Calculated with PBEsol in CP2K 2026.2, the formation energies of 10 crystals of space group P-3m1 are listed here. The mean atomic mass column follows directly from each formula.

| crystal | formation energy (eV/atom) | mean atomic mass (u) |
|---|---|---|
| Ta3CN2 | -0.912 | 97 |
| ScAlCu2O4 | -2.192 | 33 |
| Sc3Ag2Ir | -0.547 | 90 |
| Au2Ge2Te5 | -0.068 | 131 |
| SrZn2Sb2 | -0.428 | 92 |
| ScGa2InSe6 | -0.710 | 77 |
| Sr2TiSnS6 | -1.213 | 53 |
| Sr2ZrSnS6 | -1.296 | 58 |
| Sr2HfSnS6 | -1.310 | 66 |
| Au3Bi2 | 0.047 | 202 |

A higher mean atomic mass tends to go with a higher formation energy, though not without exceptions. An exception is Ta3CN2. Its mean atomic mass, 97 u, is higher than that of Sc3Ag2Ir, 90 u, but its formation energy, -0.912 eV/atom, is lower than the -0.547 eV/atom of Sc3Ag2Ir. The formation energy falls at every step of Sr2TiSnS6 -1.213 eV/atom, Sr2ZrSnS6 -1.296 eV/atom, Sr2HfSnS6 -1.310 eV/atom, where a single element is replaced by the next one down its group. Averaged over the 3 crystals that contain sulfur, the formation energy is -1.273 eV/atom, against -0.687 eV/atom for the rest.